Comparing change in volume per atom and distance to the site's neighbours across point defects in crystals that contain sulfur

All of the numbers in the following table come from calculations with r2SCAN, run in the unnamed code. They give the change in volume per atom and distance to the site's neighbours of 7 point defects in crystals that contain sulfur.

| crystal | crystal structure | defect | change in volume (%) | mean distance to neighbours (Å) |
|---|---|---|---|---|
| Zn5CdTe5S | P3m1 | Al-doped, cell of 48 atoms | -0.13 | 2.67 |
| PtS | P4_2/m | 6.25% Bi | 2.78 | 2.66 |
| TiS2 | Fd-3m | 3.12% Se | 0.28 | 2.56 |
| ReMoTe2S2 | Imm2 | As-doped, cell of 24 atoms | 0.28 | 2.48 |
| Zn2CdHgS4 | P3m1 | Mn-doped, cell of 32 atoms | 0.71 | 2.43 |
| Zn2Cd2HgS5 | R3m | Cu-doped, cell of 40 atoms | -0.52 | 2.35 |
| Rb4Ni3Pd3S8 | C2 | Al-doped, cell of 36 atoms | 1.17 | 2.29 |

Knowing the change in volume per atom of a crystal in this table does not tell us much about its distance to the site's neighbours, since the two show no clear relation here. Reading down the column, we find that the change in volume per atom is largest for PtS with 6.25% Bi, at 2.78 %, and smallest for Cu-doped Zn2Cd2HgS5, at -0.52 %. Among the crystals listed, 3 contain cadmium. Their change in volume per atom averages 0.02 %, compared with 1.13 % for the others.